Computed ionisation energy and minimum direct gap for films that contain aluminium

Below: ionisation energy and minimum direct gap for 10 films that contain aluminium, as calculated with PBE+D3 in CP2K. Structures used here came from an earlier relaxation with PBE.

```
crystal               crystal structure    film  ionisation energy (eV)  minimum direct gap (eV)
Al3Ga3Sb3As2P(10-10)               P31m  18.8 Å                   4.432                    0.809
Al2Ga2InSb5(100)                   Imm2   8.9 Å                   4.626                    0.779
InAlSb2(11-20)                      R3m   6.8 Å                   4.742                    0.381
Al2Ga3As3P2(11-20)                  R3m   8.0 Å                   5.306                    1.549
Al4AsP3(11-20)                      R3m   5.9 Å                   5.620                    0.342
ZnAlInO4(11-20)                     R3m   6.6 Å                   6.293                    1.779
AlInS3(10-10)                       R-3   5.5 Å                   6.384                    1.734
AlInO3(11-20)                       R3c  10.4 Å                   6.746                    1.725
Al2O3(11-20)                       R-3c   7.2 Å                   7.019                    3.137
AlPO4(001)                         P2_1   4.5 Å                   8.239                    5.522
```

At the top of the range for minimum direct gap stood AlPO4(001) with 5.522 eV, and at the bottom stood Al4AsP3(11-20) with 0.342 eV. A larger minimum direct gap tended to go with a higher ionisation energy in this table. One case ran the other way: Al3Ga3Sb3As2P(10-10), with the larger minimum direct gap (0.809 eV against 0.342 eV for Al4AsP3(11-20)), had an ionisation energy of 4.432 eV, lower than the 5.620 eV of Al4AsP3(11-20). The 4 crystals that contain oxygen had a mean minimum direct gap of 3.041 eV. The others had a mean of 0.932 eV.